Listed here are 6 crystals that contain aluminium, each with its effective hole mass, band gap and effective electron mass as calculated in GPAW at the PBE+SOC level. These calculations start from structures that had already been relaxed with PBEsol.

```
crystal	structure	hole mass (mₑ)	band gap (eV)	electron mass (mₑ)
AlGa2As3	Cm	0.115	0.743	0.1
Al2AsP	R3m	0.297	1.283	0.3
Al4SbAs2P	P-42m	0.219	0.517	0.2
AlGaInN3	P3m1	0.711	1.476	0.3
ScAlGa2N4	P-42m	1.649	2.622	0.3
LaAlInN3	P3m1	0.673	0.589	0.5
```

ScAlGa2N4 shows the largest effective hole mass in this set, 1.649 mₑ, and AlGa2As3 the smallest, 0.115 mₑ. The effective hole mass and the band gap broadly move together here, with a larger effective hole mass typically paired with a larger band gap.

The tendency does not hold for Al4SbAs2P and AlGa2As3. Although the effective hole mass of Al4SbAs2P is larger (0.219 mₑ against 0.115 mₑ), its band gap is smaller than that of AlGa2As3 (0.517 eV against 0.743 eV). Splitting the table helps here: the 3 crystals that contain nitrogen reach a mean effective hole mass of 1.011 mₑ, and the remaining ones 0.210 mₑ.